## Table of Fermi velocity, mean nearest-neighbour distance and density of states near the Fermi level for crystals of three elements

We consider 10 crystals of three elements. Their Fermi velocity, mean nearest-neighbour distance and density of states near the Fermi level were calculated with CP2K 2026.2 at the PBE level and are listed below.

| crystal | mean Fermi velocity (×10⁵ m/s) | mean nearest-neighbour distance (Å) | DOS within 0.2 eV of the Fermi level (states/eV per atom) |
|---|---|---|---|
| Ti2SeS (P-6m2) | 2.3 | 2.519 | 0.6 |
| GeSn2Pb (Pmm2) | 5.9 | 2.800 | 0.2 |
| NiCuSb2 (P-3m1) | 6.8 | 2.625 | 0.4 |
| InCuAg (P3m1) | 10.9 | 2.765 | 0.3 |
| TaRe2Mo (P2/m) | 5.5 | 2.713 | 0.8 |
| NiPtSn2 (P-3m1) | 7.9 | 2.667 | 0.5 |
| Hf2SiC (P4/mmm) | 4.9 | 2.505 | 0.2 |
| NbCrC2 (P4/mmm) | 3.5 | 2.161 | 0.5 |
| LuTaS2 (R-3m) | 5.0 | 2.568 | 0.7 |
| ZrHfN2 (P-6m2) | 4.6 | 2.278 | 0.3 |

As the mean nearest-neighbour distance increases, the Fermi velocity mostly increases too. Ti2SeS and ZrHfN2 form an exception: with mean nearest-neighbour distance values of 2.519 Å and 2.278 Å, the Fermi velocity of Ti2SeS (2.3 ×10⁵ m/s) is lower than that of ZrHfN2 (4.6 ×10⁵ m/s). The largest mean nearest-neighbour distance is found for GeSn2Pb and the smallest for NbCrC2.